We calculate the distance to the site's neighbours and change in volume per atom of 10 oxygen-doped crystals with PBE, using the unnamed plane-wave code, and collect the results below.

\begin{tabular}{lrrrr}
\hline
crystal & crystal structure & defect & mean distance to neighbours (Å) & change in volume (\%) \\
\hline
Hf3Pb3N8 & Imm2 & O-doped, cell of 28 atoms & 2.37 & 1.070 \\
Mo3B & Cmcm & O-doped, cell of 24 atoms & 2.50 & 0.939 \\
GaIn5N6 & Pmm2 & O-doped, cell of 24 atoms & 2.23 & 0.840 \\
AlGa3In2N6 & P3m1 & O-doped, cell of 36 atoms & 2.08 & 0.814 \\
MgGeN2 & R3m & O-doped, cell of 64 atoms & 1.85 & 0.583 \\
Zr2Hf3N5 & R-3m & O-doped, cell of 30 atoms & 2.37 & 0.296 \\
Hf5C2N3 & R-3m & O-doped, cell of 30 atoms & 2.39 & 0.254 \\
In2AsN & R3m & O-doped, −2\% biaxial strain in the (0001) plane, cell of 28 atoms & 2.34 & 0.208 \\
WN & wurtzite & O-doped, cell of 36 atoms & 2.12 & -0.085 \\
Ca2InN & Cmcm & O-doped, cell of 32 atoms & 2.46 & -1.199 \\
\hline
\end{tabular}

In this set the change in volume per atom does not follow the distance to the site's neighbours in any clear way. O-doped Mo3B has the largest distance to the site's neighbours in the table, at 2.50 Å, and O-doped MgGeN2 the smallest, at 1.85 Å.